For 10 crystals that contain niobium I calculated the formation energy, mean nearest-neighbour distance and density with PBEsol, using Quantum ESPRESSO 7.5, and collected the results in the table below. Only the mean atomic mass is not a result of the calculations, since it is just the formula weight divided by the number of atoms.

| crystal | mean atomic mass (u) | formation energy (eV/atom) | mean nearest-neighbour distance (Å) | density (g/cm³) |
|---|---|---|---|---|
| Hf3Nb2S10 (I4/mmm) | 69.46 | −1.032 | 2.6174 | 6.17 |
| NbAl2Ru3 (P4/mmm) | 75.01 | −0.587 | 2.6162 | 8.89 |
| Ti2Nb3Ge3 (P6_3/mcm) | 74.04 | −0.616 | 2.6141 | 7.74 |
| TiNbCo4 (F-43m) | 62.75 | −0.246 | 2.4576 | 8.72 |
| NbS2 (I4_1/a) | 52.34 | −0.958 | 2.3565 | 4.39 |
| TiNb3C4 (Pm-3m) | 46.83 | −0.734 | 2.2067 | 7.24 |
| HfNb5C3N3 (Cm) | 60.09 | −1.033 | 2.1749 | 9.10 |
| Ta2Nb2N5 (Cm) | 68.64 | −1.289 | 2.0993 | 10.34 |
| NbV3O8 (Pmmm) | 31.14 | −2.492 | 1.9344 | 5.06 |
| TaNbP2O10 (P4mm) | 35.41 | −2.602 | 1.6061 | 4.94 |

The mean nearest-neighbour distance ranges from 1.6061 Å for TaNbP2O10 up to 2.6174 Å for Hf3Nb2S10. There is a general tendency for the mean atomic mass to be higher when the mean nearest-neighbour distance is larger, but it is a tendency, not a strict rule. For NbS2 and Ta2Nb2N5, the mean nearest-neighbour distance is 2.3565 Å and 2.0993 Å, and the mean atomic mass is 52.34 u and 68.64 u. Here the crystal with the larger mean nearest-neighbour distance has the lower mean atomic mass, against the tendency.